## The surface energy, density of states near the Fermi level and mean nearest-neighbour distance of films with (0001) faces

Here we have 9 films with (0001) faces. For each one the table gives the surface energy, density of states near the Fermi level and mean nearest-neighbour distance. These are calculated values, from LDA runs in CP2K 2026.2.

| crystal | crystal structure | film | surface energy (J/m²) | DOS within 0.2 eV of the Fermi level (states/eV per atom) | mean nearest-neighbour distance (Å) |
|---|---|---|---|---|---|
| Al(0001) | P6_3/mmc | 7.1 Å | 0.94 | 0.4 | 2.790 |
| In(0001) | P6_3/mmc | 19.0 Å | 0.47 | 0.5 | 3.228 |
| Y(0001) | hcp | 8.4 Å | 1.19 | 2.1 | 3.387 |
| VSi2(0001) | P6_222 | 10.5 Å | 2.56 | 0.9 | 2.449 |
| Zr(0001) | hcp | 10.2 Å | 1.88 | 1.5 | 3.009 |
| Sb(0001) | R-3m | 11.0 Å | 0.32 | 0.1 | 2.901 |
| Cu2Sn3(0001) | P6_3/mmc | 18.8 Å | 0.76 | 0.4 | 2.599 |
| Ag(0001) | P6_3/mmc | 11.7 Å | 1.17 | 0.3 | 2.837 |
| Sc(0001) | hcp | 20.3 Å | 1.45 | 2.2 | 3.095 |

Now compare surface energy and density of states near the Fermi level. Crystals with a higher surface energy mostly have a higher density of states near the Fermi level as well. This is a tendency, not a strict rule. Here is a case that breaks the rule. Ag(0001) has a surface energy of 1.17 J/m², In(0001) one of 0.47 J/m². So the surface energy is higher for Ag(0001). Its density of states near the Fermi level is 0.3 states/eV per atom, though, and that is lower than 0.5 states/eV per atom for In(0001). Take Y(0001) and Ag(0001). By surface energy they are almost twins, at 1.19 J/m² and 1.17 J/m². By density of states near the Fermi level they differ clearly, at 2.1 states/eV per atom and 0.3 states/eV per atom.